## Net spin moment per atom and density of states near the Fermi level across single layers

Here we have 9 single layers, and for each one the table lists the net spin moment per atom and density of states near the Fermi level, which we calculated with r2SCAN in GPAW. The structures weren't relaxed again. They had been relaxed with PBE before.

```
crystal    net moment per atom (μB)  DOS within 0.2 eV of the Fermi level (states/eV per atom)
Mn2BiPS6                       0.80                                                        0.3
VS2                            0.29                                                        0.3
Hf2VSe6                        0.14                                                        0.3
Re3Se5S                        0.25                                                        0.4
TiCdNiTe4                      0.28                                                        0.7
ZrTaMoS6                       0.31                                                        0.3
ZrTaMoTe6                      0.17                                                        0.5
ZrTaMoSe6                      0.25                                                        0.4
Hf2VSe2S4                      0.12                                                        0.2
```

Among these crystals, Mn2BiPS6 has the largest net spin moment per atom, 0.80 μB, while Hf2VSe2S4 has the smallest, 0.12 μB. Knowing the density of states near the Fermi level of a crystal in this table doesn't really tell you much about its net spin moment per atom.